The table lists the Poisson's ratio, mean nearest-neighbour distance and elastic constant C44 of 11 crystals that contain aluminium, calculated with HSE06 in the unnamed code. No calculation enters the mean atomic mass, which follows from the formula.

```
crystal     structure  mean atomic mass (u)  Poisson's ratio  mean nearest-neighbour distance (Å)  C44 (GPa)
TaAlCu2        P4/mmm                 83.76             0.28                                2.600        122
LaAlGa          P-6m2                 78.54             0.18                                2.804         58
Zn2AlAuTe4      I-42m                108.14             0.30                                2.653         31
HfZn3Al3         R-3m                 65.08             0.23                                2.798         42
Al2Ru3Mo3         R32                 80.63             0.32                                2.479        120
ZnAl2Te4        P-42m                 89.96             0.25                                2.644         28
NbAl5Rh4       P4/mmm                 63.95             0.27                                2.589        128
Al4GaCo5       P4/mmm                 47.23             0.21                                2.436        160
Cr2Al          I4/mmm                 43.66             0.23                                2.427        136
Al2W3Mo3          R32                111.67             0.26                                2.542        166
TiAl5Cu        P4/mmm                 35.19             0.30                                2.566         52
```

Crystals with a higher elastic constant C44 mostly have a smaller mean nearest-neighbour distance. Compare LaAlGa and ZnAl2Te4: the elastic constant C44 is 58 GPa against 28 GPa, the mean nearest-neighbour distance 2.804 Å against 2.644 Å, so LaAlGa combines a higher elastic constant C44 with a mean nearest-neighbour distance that is larger. Mean elastic constant C44: 34 GPa for the 3 crystals that contain zinc, 118 GPa for the rest.